### Density of states near the Fermi level and Fermi velocity for a set of crystals that contain sulfur

Listed are 11 crystals that contain sulfur together with their density of states near the Fermi level and Fermi velocity. The numbers come from calculations with PBEsol, run in VASP. The geometries used here come from an earlier relaxation with LDA, not with the method that produced the tabulated values. The mean atomic mass in the table is taken from the formula, not from the calculations.

| crystal | structure | DOS within 0.2 eV of the Fermi level (states/eV per atom) | mean Fermi velocity (×10⁵ m/s) | mean atomic mass (u) |
|---|---|---|---|---|
| KTiSeS | Pmm2 | 0.63 | 1.301 | 49.5 |
| RbTiSeS | Pmm2 | 0.64 | 1.319 | 61.1 |
| CsTiSeS | Pmm2 | 0.69 | 1.374 | 73.0 |
| TiS | NiAs type | 0.56 | 2.837 | 40.0 |
| Ru2PS | Pmm2 | 0.57 | 3.310 | 66.3 |
| Ru2SN | Pmm2 | 0.57 | 3.478 | 62.1 |
| Ru2AsS | Pmm2 | 0.51 | 3.587 | 77.3 |
| Ru2SbS | Pmm2 | 0.54 | 3.609 | 89.0 |
| In2SiS | R3m | 0.18 | 3.800 | 72.4 |
| In2GeS | R3m | 0.21 | 3.947 | 83.6 |
| LiFeSeS | P3m1 | 0.56 | 4.106 | 43.5 |

The density of states near the Fermi level spans a range from 0.18 states/eV per atom for In2SiS up to 0.69 states/eV per atom for CsTiSeS, which mark the lowest and highest values in the set. Crystals with a higher Fermi velocity tend to have a lower density of states near the Fermi level, though the trend has exceptions. There are exceptions, LiFeSeS among them. Its Fermi velocity (4.106 ×10⁵ m/s) is higher than that of Ru2AsS (3.587 ×10⁵ m/s), while its density of states near the Fermi level (0.56 states/eV per atom) is higher than that of Ru2AsS (0.51 states/eV per atom). A further case is CsTiSeS compared with KTiSeS: CsTiSeS has a higher Fermi velocity, 1.374 ×10⁵ m/s against 1.301 ×10⁵ m/s, but a density of states near the Fermi level that is higher, 0.69 states/eV per atom against 0.63 states/eV per atom.